Crystals that contain cadmium: minimum optical phonon frequency, isotopically pure lattice thermal conductivity at 300 K, volume per atom and density

The calculations used PET-OMAD-S in UPET and cover 7 crystals that contain cadmium. For each, the table gives the minimum optical phonon frequency, isotopically pure lattice thermal conductivity at 300 K, volume per atom and density.

| crystal | structure | min. optical phonon at Γ (cm⁻¹) | lattice thermal conductivity at 300 K, single isotopes (W/(m K)) | volume per atom (Å³) | density (g/cm³) |
|---|---|---|---|---|---|
| CaCd2As2 | P-3m1 | 64.51 | 2.3 | 23.5 | 5.870 |
| ZnCdHgSe3 | Imm2 | 27.04 | 1.3 | 26.3 | 6.477 |
| Mg2BeCd2Te5 | R3m | 20.24 | 3.6 | 31.4 | 4.872 |
| Cd2HgS3 | Imm2 | 32.67 | 2.4 | 24.9 | 5.794 |
| Cd3HgS4 | P-4m2 | 29.73 | 2.8 | 24.9 | 5.557 |
| MgCdO2 | Pmmn | 86.24 | 5.7 | 11.3 | 6.224 |
| Cd3HgSe4 | P3m1 | 21.06 | 1.8 | 28.3 | 6.258 |

Of all crystals listed, MgCdO2 has the highest minimum optical phonon frequency (86.24 cm⁻¹), while Mg2BeCd2Te5 has the lowest minimum optical phonon frequency (20.24 cm⁻¹). There is a tendency for the minimum optical phonon frequency to be lower where the volume per atom is larger. A mean minimum optical phonon frequency of 27.62 cm⁻¹ is found for the 4 crystals that contain mercury, while the other crystals average 57.00 cm⁻¹.